Table of density of states near the Fermi level and change in volume per atom for point defects in crystals that contain tantalum

For 11 point defects in crystals that contain tantalum, the density of states near the Fermi level and change in volume per atom were calculated with PBE in VASP and are given in the table.

| crystal | crystal structure | defect | DOS within 0.4 eV of the Fermi level (states/eV per atom) | change in volume (%) |
|---|---|---|---|---|
| Ba2HfTaO6 | P4/mmm | 16.7% N | 0.00 | 1.17 |
| TaNbAl6 | C2/m | 2.78% Ge | 0.19 | 0.01 |
| TaVN2 | Cm | 8.33% C | 0.20 | 0.33 |
| TiTaSi4 | F222 | 16.7% Nb | 0.28 | 0.06 |
| TiTaAl6 | P4/mmm | V-doped, +1% biaxial strain in the (001) plane, cell of 32 atoms | 0.31 | -0.58 |
| TaNbC2 | P-3m1 | 16.7% Zr | 0.34 | 1.17 |
| HfTaAlC | P-3m1 | Zn-doped, cell of 32 atoms | 0.34 | 0.14 |
| TaNbN2 | Pmc2_1 | 12.5% Ti | 0.37 | -0.24 |
| TaSiC2 | P3m1 | 5.56% N, +4.5% biaxial strain in the (0001) plane | 0.41 | 0.26 |
| Ta3Al5 | Pmmm | 8.33% Zr, +1.2% biaxial strain in the (010) plane | 0.48 | 0.61 |
| TaCr2 | cubic Laves | 12.5% Ti | 0.90 | -0.43 |

No clear relation between the density of states near the Fermi level and the change in volume per atom is seen in this table.